## Shear modulus and Debye temperature of crystals that contain palladium

For 10 crystals that contain palladium I calculated the shear modulus and Debye temperature with EAM in LAMMPS. The results are in the table that follows.

```
crystal     structure  shear modulus (GPa)  elastic Debye temperature (K)
CoPdPt           Imm2                 70.8                          308.9
FeCo3Ni3Pd      P-4m2                 58.8                          372.9
FeCoPd2          Cmmm                 58.4                          337.8
CoCuPdPt         Pmmm                 57.2                          293.2
CoNi3Pd2         Amm2                 54.6                          337.9
Ni2Pd       CdI2 type                 53.4                          334.1
FeAgPd6        P4/mmm                 48.5                          283.4
CoNi2Pd3         Amm2                 47.0                          302.2
Ag6AuPd        P4/mmm                 35.5                          227.1
Au3Pd           P-6m2                 32.3                          179.8
```

No crystal in the table exceeds FeCo3Ni3Pd in Debye temperature (372.9 K), and none falls below Au3Pd (179.8 K). Sorting the table by Debye temperature puts most crystals in a similar order by shear modulus, so a higher Debye temperature usually means a higher shear modulus. Not every crystal fits. Compared with CoPdPt, CoNi3Pd2 has a higher Debye temperature (337.9 K versus 308.9 K) but a lower shear modulus (54.6 GPa versus 70.8 GPa). Ni2Pd and CoCuPdPt do not follow the tendency either. With 334.1 K against 293.2 K, Ni2Pd has the higher Debye temperature, but its shear modulus is lower, at 53.4 GPa compared with 57.2 GPa for CoCuPdPt. Crystals that contain cobalt (6 of them) average 325.5 K in Debye temperature, while the remaining ones average 256.1 K.